Calculated formation energy, density, degree of spin polarisation near the Fermi level and mean nearest-neighbour distance of crystals of two elements

The formation energy, density, degree of spin polarisation near the Fermi level and mean nearest-neighbour distance of 9 crystals of two elements were calculated with LDA in GPAW, and the results are collected in the following table.

\begin{tabular}{lrrrrr}
\hline
crystal & structure & formation energy (eV/atom) & density (g/cm³) & degree of spin polarisation (\%) & mean nearest-neighbour distance (Å) \\
\hline
CoRu & Cmmm & 0.445 & 11.07 & 28.5 & 2.4872 \\
FeRu & CsCl type & 0.244 & 10.86 & 31.5 & 2.4979 \\
CoRh & Cmmm & 0.308 & 10.99 & 46.3 & 2.4946 \\
FeO & rock salt & -0.975 & 6.49 & 47.4 & 2.0945 \\
MnSi2 & I4/mmm & -0.379 & 5.44 & 49.6 & 2.3955 \\
CoCu & NiAs type & 0.149 & 9.67 & 61.7 & 2.4324 \\
CoPt & NiAs type & 0.018 & 16.54 & 61.8 & 2.5929 \\
Ni3Au & Cu3Au type & 0.111 & 13.13 & 74.9 & 2.5548 \\
CeTe & CsCl type & -1.189 & 8.43 & 76.8 & 3.2473 \\
\hline
\end{tabular}

As a rule, though not without exceptions, a higher formation energy goes together with a lower degree of spin polarisation near the Fermi level in this table. One exception is Ni3Au compared with FeO. Its formation energy of 0.111 eV/atom exceeds the −0.975 eV/atom of FeO, while its degree of spin polarisation near the Fermi level of 74.9 % is higher than the 47.4 % of FeO. The degree of spin polarisation near the Fermi level is highest for CeTe, at 76.8 %, and lowest for CoRu, at 28.5 %.